Band gap, formation energy, density and volume per atom for a set of crystals that contain zinc

For 16 crystals that contain zinc, the table gives band gap, formation energy, density and volume per atom. The values come from PBEsol calculations run in VASP 6.6.1. Calculations of this kind do not show whether all of these crystals can be made, and some exist only on paper.

| crystal | structure | band gap (eV) | formation energy (eV/atom) | density (g/cm³) | volume per atom (Å³) |
|---|---|---|---|---|---|
| ZnGa2GeN4 | I-42m | 1.66 | −0.480 | 6.109 | 11.3 |
| TaZn3 | Cu3Au type | 0.00 | −0.081 | 10.801 | 14.5 |
| Zn3SiO | Imma | 0.00 | −0.223 | 5.481 | 14.6 |
| TiTaZnSi | Fmmm | 0.00 | −0.317 | 9.037 | 14.8 |
| Zn2SeS | I-42m | 1.59 | −0.733 | 4.832 | 20.8 |
| Zn3Cd2TeS4 | R3m | 0.00 | −0.594 | 4.903 | 22.9 |
| Zn3CdSe4 | Cm | 0.93 | −0.620 | 5.436 | 23.8 |
| Zn3Cd2Se4S | R3m | 0.75 | −0.625 | 5.326 | 24.0 |
| CaZn5Te6 | P-31m | 0.00 | −0.342 | 6.439 | 24.3 |
| SrHfZnCd3Sb4 | Pm | 0.00 | −0.215 | 7.529 | 25.5 |
| ZnHg2PbS4 | R3m | 0.48 | −0.318 | 6.492 | 25.6 |
| SrCaZn4Bi4 | P2/m | 0.00 | −0.283 | 7.384 | 27.6 |
| Y3ZnTlP4 | P-43m | 0.89 | −0.749 | 4.197 | 29.0 |
| Sr3Ca3Zn2Au2 | Amm2 | 0.00 | −0.389 | 5.101 | 29.5 |
| Zn3Cd2Te5 | R3m | 0.76 | −0.370 | 5.787 | 30.4 |
| ZnPb2Se3 | P3m1 | 0.57 | −0.389 | 6.330 | 31.3 |

At the top of the range in density stands TaZn3 with 10.801 g/cm³. At the bottom stands Y3ZnTlP4 with 4.197 g/cm³. On the whole, formation energy follows density: where the density is higher, the formation energy tends to be higher. CaZn5Te6 and Zn3SiO go against this: CaZn5Te6 has the higher density of the two (6.439 g/cm³ against 5.481 g/cm³), yet its formation energy is lower, −0.342 eV/atom against −0.223 eV/atom. Likewise, Zn3CdSe4 has a higher density than Sr3Ca3Zn2Au2, 5.436 g/cm³ compared with 5.101 g/cm³, while its formation energy is lower, with −0.620 eV/atom for Zn3CdSe4 and −0.389 eV/atom for Sr3Ca3Zn2Au2. Zn3SiO and Zn3CdSe4 have nearly the same density, 5.481 g/cm³ and 5.436 g/cm³, but clearly different formation energies, −0.223 eV/atom and −0.620 eV/atom.